This table gives the volume per atom and density of 12 crystals that contain arsenic as calculated with PBEsol in SIESTA. Unlike the other columns, the mean atomic mass needs no calculation. It is fixed by the chemical formula.

```
crystal	structure	volume per atom (Å³)	density (g/cm³)	mean atomic mass (u)
Al2AsP	P3m1	22.0	3.020	40
Li5MoAsPN	Pmmm	13.0	3.561	28
NaAs2	cubic Laves	21.8	4.396	58
CaZn2As2	P-3m1	20.5	5.196	64
CsSn4As3	P4/mmm	32.2	5.374	104
Ga3SbAsPN2	Cm	17.8	5.414	58
In2CdGeAs4	I-42m	27.1	5.466	89
GaIn3Sb2As2	P3m1	30.5	5.496	101
AlGaBiAs	I2_12_12_1	27.3	5.779	95
RuAsO3	R3m	12.8	5.825	45
NiAs	P6_3/mmc	16.6	6.683	67
MnRuAs	P-62m	14.5	8.821	77
```

- Crystals with a higher mean atomic mass tend to have a larger volume per atom as well.
- MnRuAs and Al2AsP go against this tendency: MnRuAs has the higher mean atomic mass (77 u against 40 u), yet its volume per atom is smaller, 14.5 Å³ against 22.0 Å³.
- A further exception is NiAs: its mean atomic mass of 67 u is higher than that of NaAs2 (58 u), yet its volume per atom of 16.6 Å³ is smaller than that of NaAs2, which is 21.8 Å³.
- The largest volume per atom in this set belongs to CsSn4As3 (32.2 Å³) and the smallest to RuAsO3 (12.8 Å³).

Calculations of this kind do not show whether all of these crystals can be made, and some of them exist only on paper.